### Crystals that contain indium: calculated Fermi velocity and Young's modulus

The table gives the Fermi velocity and Young's modulus calculated for 11 crystals that contain indium. The calculations were performed with SIESTA 5.4.2 at the vdW-DF-cx level.

<table>
<tr><th>crystal</th><th>mean Fermi velocity (×10⁵ m/s)</th><th>Young's modulus (GPa)</th></tr>
<tr><td>InSe (NiAs type)</td><td>7.598</td><td>64</td></tr>
<tr><td>LiIn2Ir (Heusler)</td><td>8.770</td><td>105</td></tr>
<tr><td>Li2InNi (F-43m)</td><td>6.617</td><td>76</td></tr>
<tr><td>ScIn3 (Cu3Au type)</td><td>6.513</td><td>69</td></tr>
<tr><td>Li2InPt (F-43m)</td><td>8.728</td><td>68</td></tr>
<tr><td>Li2InAg (F-43m)</td><td>10.301</td><td>58</td></tr>
<tr><td>InP (WC type)</td><td>8.385</td><td>61</td></tr>
<tr><td>YIn3 (Cu3Au type)</td><td>7.435</td><td>78</td></tr>
<tr><td>LiIn2Rh (Heusler)</td><td>8.870</td><td>101</td></tr>
<tr><td>LiIn2Pt (Heusler)</td><td>11.264</td><td>80</td></tr>
<tr><td>Li2InPd (F-43m)</td><td>8.806</td><td>59</td></tr>
</table>

The highest Fermi velocity in the table is found for LiIn2Pt (11.264 ×10⁵ m/s), and the lowest for ScIn3 (6.513 ×10⁵ m/s). No consistent trend linking the Fermi velocity to the Young's modulus can be identified from the values listed. Nearly the same Young's modulus is calculated for ScIn3 (69 GPa) and Li2InPt (68 GPa), while the values of the Fermi velocity, 6.513 ×10⁵ m/s and 8.728 ×10⁵ m/s, are clearly different.